### Crystals that contain strontium: formation energy and volume per atom

10 crystals that contain strontium, each with its formation energy and volume per atom. The numbers come from my MACE-MPA-0 calculations in MACE.

```
crystal     structure  formation energy (eV/atom)  volume per atom (Å³)
Sr2Cu3O5         Cmmm                       −1.62                13.591
SrHfAl2O6         R32                       −3.15                10.506
BaSrHfGeO6      F-43m                       −2.94                13.069
SrVS3        P6_3/mmc                       −1.28                20.964
SrNb3O6           R3m                       −2.26                12.844
SrPt3O4         Pm-3n                       −1.15                12.947
BaSrZrHfO6       Pmmm                       −3.44                14.812
K2SrSb2O7      I4/mmm                       −1.98                15.023
Sr2TaInO6        C2/m                       −2.84                13.912
BaSrZrHfO6     P4_2/m                       −3.45                14.705
```

The formation energy ranges from −3.45 eV/atom for BaSrZrHfO6 (P4_2/m) to −1.15 eV/atom for SrPt3O4. In this table the formation energy does not follow the volume per atom in any clear way.